Energy above the bulk and band gap for a set of sheets that contain nitrogen

In VASP, we ran rev-vdW-DF2 calculations on 10 sheets that contain nitrogen. The table holds the resulting energy above the bulk and band gap.

| crystal | form | energy above the bulk (J/m²) | band gap (eV) |
|---|---|---|---|
| AlPN2 | single layer | 0.270 | 1.723 |
| Ge2NCl | single layer | 0.280 | 1.000 |
| CoC2S2N2 | single layer | 0.262 | 0.000 |
| AlB5N6 | single layer | 0.489 | 3.231 |
| InB2N3 | 2 layers | 0.419 | 2.463 |
| SnPbNF | single layer | 0.646 | 0.306 |
| MoBiN3 | 2 layers | 2.741 | 0.000 |
| Ge2IN | 2 layers | 0.327 | 0.830 |
| AgNO2 | 3 layers | 0.419 | 0.634 |
| BN | single layer | 0.352 | 4.293 |

The energy above the bulk and the band gap vary here without any evident relation to each other. The energy above the bulk ranges from 0.262 J/m² for CoC2S2N2 to 2.741 J/m² for MoBiN3.